The following table gives calculated values of the maximum atomic spin moment, gap between filled and empty levels and defect formation energy for 9 point defects in crystals that contain oxygen. All calculations were carried out with PBE in Quantum ESPRESSO.

| crystal | crystal structure | defect | max. spin moment of an atom (μB) | gap between filled and empty levels (eV) | defect formation energy (eV) |
|---|---|---|---|---|---|
| SrLi2Nb2O7 | Cmcm | Nb vacancy, cell of 23 atoms | 0.763 | 0.285 | 16.5 |
| HfO2 | P4_2/nmc | Hf vacancy, cell of 23 atoms | 0.640 | 0.157 | 16.1 |
| KLaTi2O6 | Amm2 | Ti vacancy (site 2 of 2), cell of 29 atoms | 0.676 | 0.000 | 14.2 |
| Ba2MgWO6 | Fm-3m | Ba vacancy, cell of 29 atoms | 0.199 | 0.000 | 8.6 |
| YGaIn2O6 | R3 | In vacancy (site 1 of 2), cell of 39 atoms | 0.454 | 0.082 | 8.1 |
| ZnBe3O4 | Amm2 | Be vacancy (site 2 of 2), cell of 31 atoms | 0.263 | 0.000 | 7.7 |
| MgZn4O5 | R3m | Zn vacancy (site 1 of 4), cell of 29 atoms | 0.351 | 0.000 | 5.4 |
| Ti3MnO8 | P6_3mc | Mn-on-Ti antisite, cell of 24 atoms | 2.484 | 1.512 | 4.1 |
| MnSnO3 | R-3 | Mn-on-Sn antisite, cell of 40 atoms | 4.048 | 0.317 | -0.3 |

The values of the defect formation energy were scattered without a clear pattern when set against the gap between filled and empty levels. The highest defect formation energy in the table was that of the Nb vacancy in SrLi2Nb2O7, 16.5 eV, and the lowest was that of the Mn-on-Sn antisite in MnSnO3, -0.3 eV. Only neutral defects were considered, with energies defined for exchange of atoms with the pure elements.